Table of minimum direct gap, ionisation energy and electron affinity for films that contain germanium

Values of minimum direct gap, ionisation energy and electron affinity are given for 6 films that contain germanium. All were calculated with PBEsol in VASP 6.6.1. Lattice parameters and atomic positions come from an earlier relaxation with r2SCAN.

| crystal | crystal structure | film | minimum direct gap (eV) | ionisation energy (eV) | electron affinity (eV) |
|---|---|---|---|---|---|
| SiGe(110) | zinc blende | 15.9 Å, H-capped | 0.8 | 4.36 | 3.603 |
| Si2GeSn(11-20) | P3m1 | 8.2 Å, H-capped | 1.8 | 4.70 | 3.426 |
| Ge2SnTe2Se(11-20) | P3m1 | 6.3 Å | 0.8 | 5.00 | 4.312 |
| CsGeCl3(11-20) | R3m | 11.6 Å | 2.7 | 5.69 | 2.995 |
| HfGeO4(100) | Cmmm | 6.5 Å | 1.8 | 8.05 | 6.290 |
| SiGeO4(100) | Cmmm | 6.1 Å | 3.3 | 8.20 | 4.852 |

The table shows a tendency for the minimum direct gap to be larger in crystals whose ionisation energy is higher. Against the trend, Ge2SnTe2Se(11-20), although its ionisation energy (5.00 eV) is higher than that of Si2GeSn(11-20) (4.70 eV), has a minimum direct gap of 0.8 eV, which is smaller than the 1.8 eV of Si2GeSn(11-20). Although HfGeO4(100) and SiGeO4(100) are close in ionisation energy, at 8.05 eV and 8.20 eV, they differ clearly in minimum direct gap, at 1.8 eV and 3.3 eV.